Computed mean nearest-neighbour distance, bulk modulus and shear modulus for crystals of space group Imm2 that contain antimony

This table covers 8 crystals of space group Imm2 that contain antimony. For each crystal it gives the mean nearest-neighbour distance, bulk modulus and shear modulus. The values come from calculations with PET-OMat-S in UPET.

| crystal | mean nearest-neighbour distance (Å) | bulk modulus (GPa) | shear modulus (GPa) |
|---|---|---|---|
| In3SbAsP | 2.682 | 46.2 | 22.7 |
| Al2GaIn2Sb5 | 2.731 | 42.4 | 22.9 |
| Ga2In3Sb3As2 | 2.700 | 43.5 | 23.4 |
| AlIn2SbP2 | 2.556 | 54.4 | 28.5 |
| AlGa2Sb3 | 2.691 | 47.3 | 29.5 |
| Ga3SbAsP | 2.495 | 57.0 | 35.1 |
| Al3SbAsP | 2.489 | 63.9 | 35.4 |
| B3SbAsP | 2.081 | 122.1 | 104.6 |

The bulk modulus and the mean nearest-neighbour distance tend to move in opposite directions. There may be exceptions. The tendency does not hold for AlGa2Sb3 and In3SbAsP. The bulk modulus of AlGa2Sb3 is 47.3 GPa, that of In3SbAsP is 46.2 GPa. The mean nearest-neighbour distance of AlGa2Sb3 is 2.691 Å, that of In3SbAsP is 2.682 Å, so it is larger for AlGa2Sb3.

Keep in mind that some of these crystals exist only on paper. The calculations do not show which of them can be made.